Calculated ionisation energy, minimum direct gap and electron affinity for films that contain silicon

The table lists ionisation energy, minimum direct gap and electron affinity for 11 films that contain silicon. All values were calculated with PBEsol in CP2K 2026.2. The structures were relaxed beforehand with PBE.

```
crystal          crystal structure                    film  ionisation energy (eV)  minimum direct gap (eV)  electron affinity (eV)
Si2Ge3Sn(11-20)               P3m1         8.2 Å, H-capped                   4.248                     1.11                    3.18
MgSiO3(100)                   C2/m                  12.6 Å                   7.731                     4.50                    3.39
Si4GeSn(100)                  Imm2         8.1 Å, H-capped                   4.443                     0.85                    3.59
HfTi2Si3C6(010)                 Cm                  14.5 Å                   4.288                     0.86                    3.81
Si2SeO3(0001)                    –  7 Å, Se at the surface                   6.392                     2.24                    4.15
Si4GeC3(010)                    Cm                   6.4 Å                   5.013                     1.11                    4.37
Si2SO3(0001)                     –   7 Å, S at the surface                   7.129                     2.70                    4.43
Si5PbC6(10-10)                P31m                   9.6 Å                   6.053                     1.95                    4.49
Si2GeN4(010)                P2_1/m                   7.5 Å                   6.002                     0.90                    5.11
SiGeO4(010)                     Cc                  13.3 Å                   6.843                     1.24                    5.60
SnSiO4(010)                   Cmmm                   6.5 Å                   7.505                     1.55                    5.95
```

Sorting by minimum direct gap roughly sorts by ionisation energy too. The crystals with a larger minimum direct gap mostly show a higher ionisation energy. Not every pair fits. For Si2Ge3Sn(11-20), the minimum direct gap is 1.11 eV, larger than the 0.85 eV of Si4GeSn(100). Its ionisation energy of 4.248 eV is lower than the 4.443 eV of Si4GeSn(100). The tendency also breaks for Si2SeO3(0001) and SnSiO4(010). Si2SeO3(0001) leads in minimum direct gap with 2.24 eV to 1.55 eV. Its ionisation energy of 6.392 eV is nonetheless lower than the 7.505 eV found for SnSiO4(010). For minimum direct gap, MgSiO3(100) leads with 4.50 eV. Si4GeSn(100) comes last with 0.85 eV.